**Computed maximum shift of a host atom, defect formation energy and outward shift of the neighbours for germanium vacancies**

For 10 germanium vacancies, the maximum shift of a host atom, defect formation energy and outward shift of the neighbours were calculated with PBEsol in GPAW and are given in the table.

```
crystal   crystal structure                                                                             defect  max. shift of a host atom (Å)  defect formation energy (eV)  mean outward shift of neighbours (Å)
SiGeO4                 Cmmm                                                       Ge vacancy, cell of 23 atoms                          0.126                         11.07                                 0.067
Ge4TeSe3                R3m                                         Ge vacancy (3-fold site), cell of 31 atoms                          0.156                          0.53                                 0.104
GeC                     R3m                                         Ge vacancy (site 4 of 5), cell of 29 atoms                          0.170                          7.17                                 0.161
GeSb2Te4                  –                                                Ge vacancy, sheet, cell of 27 atoms                          0.302                          1.49                                -0.292
Ge                 P6_3/mmc                                         Ge vacancy (site 2 of 2), cell of 31 atoms                          0.335                          2.17                                -0.311
SiGe7                  Pmm2  Ge vacancy (site 1 of 5), +3% biaxial strain in the (100) plane, cell of 31 atoms                          0.409                          2.92                                -0.193
SiGe2C                   Cm                                        Ge vacancy (next to 4 Ge), cell of 31 atoms                          0.457                          0.50                                -0.278
SiGe                   Imm2                Ge vacancy, −1% biaxial strain in the (001) plane, cell of 31 atoms                          0.481                          3.01                                -0.306
Si2GeC                   Cm                                         Ge vacancy (site 2 of 3), cell of 23 atoms                          0.492                          0.25                                -0.220
SiGe2Sn                 R3m                               Ge vacancy (next to 1 Si and 3 Sn), cell of 27 atoms                          0.527                          1.24                                -0.453
```

Of all entries, the Ge vacancy in GeC has the largest outward shift of the neighbours (0.161 Å) and the Ge vacancy in SiGe2Sn the smallest outward shift of the neighbours (-0.453 Å). A larger maximum shift of a host atom mostly goes with a smaller outward shift of the neighbours in this table.

The tendency does not hold for the Ge vacancy in Si2GeC and the Ge vacancy in Ge. Although the Ge vacancy in Si2GeC has a larger maximum shift of a host atom, 0.492 Å against 0.335 Å, its outward shift of the neighbours of -0.220 Å is larger than the -0.311 Å of the Ge vacancy in Ge. A similar exception appears for the Ge vacancy in GeC relative to the Ge vacancy in SiGeO4. Its maximum shift of a host atom is larger (0.170 Å against 0.126 Å), while its outward shift of the neighbours is larger (0.161 Å against 0.067 Å).

The defects considered here are neutral. Defect energies are given for exchange of atoms with the pure elements.